Films that contain indium: surface energy and mean nearest-neighbour distance

The following table gives the calculated surface energy and mean nearest-neighbour distance for each of 7 films that contain indium. All values were obtained with PET-OMat-S in UPET.

| crystal | crystal structure | film | surface energy (J/m²) | mean nearest-neighbour distance (Å) |
|---|---|---|---|---|
| ScInN2(11-20) | R-3m | 9.9 Å | 1.9 | 2.17 |
| InAlN2(010) | Cm | 5.0 Å | 1.6 | 1.92 |
| MnInCu4(10-10) | P6_3mc | 4.2 Å | 1.2 | 2.52 |
| Li2InNi(110) | F-43m | 4.3 Å | 0.8 | 2.56 |
| SrIn2Pt(001) | Cmcm | 16.0 Å | 0.7 | 2.89 |
| In2Ni(101) | I4/mcm | 10.3 Å | 0.6 | 2.64 |
| InAgSe2(11-20) | P3m1 | 4.3 Å | 0.1 | 2.55 |

The mean nearest-neighbour distance and the surface energy tend to move in opposite directions: where the mean nearest-neighbour distance is larger, the surface energy is mostly lower. The tendency does not hold in every case. Compare SrIn2Pt(001) and InAgSe2(11-20): the former has the larger mean nearest-neighbour distance (2.89 Å against 2.55 Å), but its surface energy is higher (0.7 J/m² against 0.1 J/m²).